### Silicon-doped crystals: substitution energy and maximum gap near the Fermi level

For 7 silicon-doped crystals, I ran r2SCAN+D3(BJ) calculations in VASP 6.6.1 and collected the substitution energy and maximum gap near the Fermi level in the table below.

```
crystal,crystal structure,defect,substitution energy (eV),max. gap near the Fermi level (eV)
AgNO2,Imm2,"Si-doped, cell of 32 atoms",-3.0,1.232
SbAs3Te6,P2_1/m,"Si-doped, cell of 40 atoms",0.3,0.336
InBi3Se6,Cm,"Si-doped, cell of 30 atoms",0.9,0.329
AsPO4,Pnma,"Si-doped, cell of 48 atoms",1.0,4.562
Sb2AsS2,C2/m,"Si-doped, cell of 30 atoms",1.0,0.438
Sb2S3,Pnma,"Si-doped, cell of 40 atoms",3.3,0.805
WSe2,P6_3/mmc,"Si-doped, cell of 24 atoms",3.9,0.571
```

Sorting by substitution energy does not put the maximum gap near the Fermi level in any recognizable order. Of all entries, Si-doped AsPO4 has the largest maximum gap near the Fermi level (4.562 eV), while the maximum gap near the Fermi level of Si-doped InBi3Se6 is smallest (0.329 eV).

These are neutral defects, and the energies assume exchange of atoms with the pure elements.